## Computed band gap, Fermi velocity, mean nearest-neighbour distance and density in crystals that contain chlorine

The table lists the band gap, Fermi velocity, mean nearest-neighbour distance and density of 8 crystals that contain chlorine, calculated with rev-vdW-DF2 in VASP.

```
crystal,structure,band gap (eV),mean Fermi velocity (×10⁵ m/s),mean nearest-neighbour distance (Å),density (g/cm³)
Au2ICl,Amm2,0.00,4.8,2.74,10.0
HgCl,CsCl type,0.00,4.0,3.12,8.4
Co2PCl,R3m,0.00,2.4,2.20,4.6
FePdAsCl,Pmm2,0.00,2.0,2.48,5.7
VBiCl,P3m1,0.00,1.8,2.56,7.3
HgCl2,fluorite,0.00,1.8,2.87,6.2
CrAsCl,P3m1,0.00,1.6,2.47,4.5
Mn2PCl,P3m1,0.00,1.6,2.32,3.7
```

On the whole, the density and the mean nearest-neighbour distance rise together: where the density is higher, the mean nearest-neighbour distance is mostly larger too. One counterexample is Au2ICl, whose density of 10.0 g/cm³ is higher than that of HgCl (8.4 g/cm³), although its mean nearest-neighbour distance, 2.74 Å, is smaller than the 3.12 Å of HgCl. The largest mean nearest-neighbour distance in the table belongs to HgCl (3.12 Å), the smallest to Co2PCl (2.20 Å).